The table below lists the effective electron mass, band gap and mean nearest-neighbour distance of 16 crystals that contain indium, all calculated with PBEsol in VASP 6.6.1.

```
crystal        structure  electron mass (mₑ)  band gap (eV)  mean nearest-neighbour distance (Å)
VInSi2O8           I-4m2                2.00          1.133                               1.7025
LaIn2SbO6            R32                0.62          1.268                               2.1689
Rb2KInF6           Fm-3m                0.55          5.368                               2.3506
YSc2InO6              R3                0.53          3.846                               2.1071
YAl2InN4            C2/m                0.49          1.887                               2.1210
Al5In3P8            P3m1                0.39          1.124                               2.4053
Lu2InN3            P-3m1                0.38          1.058                               2.3379
ScAl4Ga2InO12         Pm                0.36          2.895                               1.8662
Al3In2P5            Imm2                0.33          1.458                               2.3991
AlGa3InN5             Cm                0.26          0.835                               2.0459
Zn4AlInO7       P6_3/mmc                0.22          1.225                               1.9551
Al2Ga5InSb2P6       Fmm2                0.11          0.620                               2.4198
ZnIn2Se4             I-4                0.10          0.916                               2.5029
Ga3InAs2P2          Pmm2                0.05          0.576                               2.4235
Al2In2SbAs3         Pmm2                0.04          0.399                               2.5445
AlGaIn4As3P3          Cm                0.04          0.308                               2.4750
```

A mean effective electron mass of 0.75 mₑ is found for the 5 crystals that contain oxygen, compared with 0.25 mₑ for the others. On the whole, a larger effective electron mass goes with a larger band gap in this table. Against this trend, VInSi2O8 has a larger effective electron mass than ScAl4Ga2InO12 (2.00 mₑ and 0.36 mₑ), but a band gap that is smaller, 1.133 eV as opposed to 2.895 eV.